Calculated degree of spin polarisation near the Fermi level, net spin moment per atom and density of states near the Fermi level for crystals that contain iron

We calculated degree of spin polarisation near the Fermi level, net spin moment per atom and density of states near the Fermi level for 16 crystals that contain iron with revPBE in Quantum ESPRESSO, and the results are collected in the table below. Structural relaxation was done separately and earlier, with PBE. Keep in mind that the mean atomic mass is taken from the formula rather than calculated.

```
crystal            structure  degree of spin polarisation (%)  net moment per atom (μB)  DOS within 0.2 eV of the Fermi level (states/eV per atom)  mean atomic mass (u)
LaFeO3      cubic perovskite                            51.96                      0.65                                                      0.443                  48.6
FeCo2Te4                C2/m                            21.38                      0.24                                                      0.732                  97.7
TiFe2BiO6                 R3                            23.56                      0.01                                                      0.727                  46.5
ZrFePd                  Imma                            39.80                      0.53                                                      1.081                  84.5
NbFePb2O6             P4/mmm                            48.53                      0.42                                                      0.240                  65.9
FeIrBi2O6               P4mm                            44.58                      0.48                                                      0.402                  76.2
AlFe2B2                 Cmmm                             2.62                      0.53                                                      0.375                  32.1
La2FeBiO6              P-6m2                             3.47                      0.44                                                      0.285                  63.9
ScFePd                  Imma                            42.12                      0.72                                                      0.887                  69.1
CaFeO2                P4/mmm                            64.22                      0.77                                                      0.449                  32.0
SrCaNbFeO6             F-43m                            99.38                      0.10                                                      0.423                  37.2
FeCoMo4B4               P4/m                            13.62                      0.20                                                      0.556                  54.2
Ba2TaFeO6             P4/mmm                            61.61                      0.43                                                      0.222                  60.7
VFe2Sn               Heusler                            58.26                      0.24                                                      1.061                  70.3
Fe3Ge             Cu3Au type                            24.38                      1.69                                                      0.761                  60.0
CaNbFePbO6             F-43m                            39.35                      0.22                                                      0.561                  49.2
```

The largest net spin moment per atom in the table belongs to Fe3Ge, at 1.69 μB, and the smallest to TiFe2BiO6, at 0.01 μB. We could not find any clear link between density of states near the Fermi level and net spin moment per atom in these results.